**Mean nearest-neighbour distance and surface energy for a set of films that contain rhenium**

PET-OMAD-S calculations in UPET give the mean nearest-neighbour distance and surface energy of the 8 films that contain rhenium listed here.

<table>
<tr><th>crystal</th><th>crystal structure</th><th>film</th><th>mean nearest-neighbour distance (Å)</th><th>surface energy (J/m²)</th></tr>
<tr><td>TiRe(010)</td><td>Cmmm</td><td>4.6 Å</td><td>2.57</td><td>2.49</td></tr>
<tr><td>Re2B(101)</td><td>I4/mcm</td><td>7.0 Å</td><td>2.26</td><td>3.37</td></tr>
<tr><td>Re3N(11-20)</td><td>P-6m2</td><td>8.4 Å</td><td>2.21</td><td>3.70</td></tr>
<tr><td>RuRe(11-20)</td><td>R-3m</td><td>8.1 Å</td><td>2.56</td><td>3.24</td></tr>
<tr><td>ReTe2(110)</td><td>Pa-3</td><td>6.9 Å</td><td>2.59</td><td>1.15</td></tr>
<tr><td>ReSb4(010)</td><td>P-1</td><td>6.5 Å</td><td>2.62</td><td>0.52</td></tr>
<tr><td>RhRe(110)</td><td>P4/mmm</td><td>5.7 Å</td><td>2.61</td><td>3.49</td></tr>
<tr><td>Hf2ZnRe(110)</td><td>Heusler</td><td>4.6 Å</td><td>2.65</td><td>1.88</td></tr>
</table>

The mean nearest-neighbour distance is largest for Hf2ZnRe(110) and smallest for Re3N(11-20), at 2.65 Å and 2.21 Å. As a rule, where the mean nearest-neighbour distance is larger, the surface energy is lower. Compare RhRe(110) with TiRe(010): mean nearest-neighbour distance 2.61 Å against 2.57 Å, surface energy 3.49 J/m² against 2.49 J/m². The mean nearest-neighbour distance of RhRe(110) is larger, and still its surface energy is higher. For ReSb4(010), mean nearest-neighbour distance 2.62 Å and surface energy 0.52 J/m², for RhRe(110), 2.61 Å and 3.49 J/m²: close in mean nearest-neighbour distance, clearly apart in surface energy.